**Computed values of electron affinity, band gap and ionisation energy for films that contain hafnium**

The table below lists the electron affinity, band gap and ionisation energy of 7 films that contain hafnium, all of which were calculated with PBEsol in SIESTA. The geometries were not relaxed as part of these calculations, but had been relaxed beforehand with PBE.

```
crystal	crystal structure	film	electron affinity (eV)	band gap (eV)	ionisation energy (eV)
HfSiO4(010)	Cmmm	6.6 Å	5.3	2.0	7.30
HfSnO4(010)	Cmmm	13.8 Å	5.7	1.5	7.24
ZrHfO4(010)	Pc	5.1 Å	3.8	3.3	7.07
HfO2(101)	P4_2/nmc	11.9 Å	2.7	4.1	6.78
Sr2HfSnO6(100)	I4/m	8.7 Å	3.4	2.4	5.73
SrHfO3(100)	I4/mcm	8.7 Å	2.0	3.7	5.69
Y2HfO5(001)	Cmcm	5.4 Å	1.0	2.9	3.88
```

Crystals with a larger electron affinity tend to have a higher ionisation energy as well, although this is a general tendency and not a strict rule. HfSnO4(010) does not follow this trend, however: its electron affinity is larger than that of HfSiO4(010) (5.7 eV against 5.3 eV), yet its ionisation energy, 7.24 eV, is lower than the 7.30 eV of HfSiO4(010). The ionisation energy ranges from 3.88 eV for Y2HfO5(001), which has the lowest ionisation energy, up to 7.30 eV for HfSiO4(010), which has the highest ionisation energy.